Calculated maximum shift of a host atom and defect formation energy of sulfur vacancies

The values in the table are not measured but calculated: maximum shift of a host atom and defect formation energy for 12 sulfur vacancies, obtained with r2SCAN+D3(BJ) in VASP.

\begin{tabular}{lrrrr}
\hline
crystal & crystal structure & defect & max. shift of a host atom (Å) & defect formation energy (eV) \\
\hline
NbGaSe2S2 & Pm & S vacancy (2-fold site), cell of 23 atoms & 0.8 & 1.29 \\
TiMoSe2S2 & P3m1 & S vacancy (next to 3 Ti), cell of 23 atoms & 0.7 & 2.12 \\
Hf2Pt2SeS7 & Cm & S vacancy (site 3 of 7), cell of 23 atoms & 0.7 & 2.03 \\
HfTiSe2S2 & Pm & S vacancy (next to 2 Hf and 1 Ti), cell of 23 atoms & 0.4 & 3.55 \\
Hf3TiS8 & P2/m & S vacancy (site 1 of 3), cell of 23 atoms & 0.4 & 3.47 \\
Mo4Te3S5 & Cm & S vacancy (site 5 of 5), cell of 23 atoms & 0.1 & 3.45 \\
Zr2HfSe3S3 & P3m1 & S vacancy (site 1 of 3), cell of 35 atoms & 0.1 & 4.76 \\
Hf3SeS5 & P3m1 & S vacancy (site 2 of 5), cell of 35 atoms & 0.1 & 4.70 \\
Mo2Se3S & P3m1 & S vacancy, cell of 23 atoms & 0.1 & 3.65 \\
HfTiS4 & P-3m1 & S vacancy (next to 3 Hf), cell of 23 atoms & 0.0 & 4.28 \\
W4TeS7 & P3m1 & S vacancy (site 3 of 7), cell of 35 atoms & 0.0 & 3.66 \\
TaWS4 & P-6m2 & S vacancy (next to 3 W), cell of 23 atoms & 0.0 & 3.89 \\
\hline
\end{tabular}

In this set, no crystal has a defect formation energy above that of the S vacancy in Zr2HfSe3S3 (4.76 eV), and none has one below that of the S vacancy in NbGaSe2S2 (1.29 eV). On the whole, the maximum shift of a host atom decreases as the defect formation energy increases. A case that runs against it is the S vacancy in Zr2HfSe3S3, whose defect formation energy of 4.76 eV exceeds the 3.66 eV of the S vacancy in W4TeS7, while its maximum shift of a host atom of 0.1 Å is larger than the value for the S vacancy in W4TeS7, 0.0 Å.

We consider neutral defects only, with energies given for atoms exchanged with the pure elements.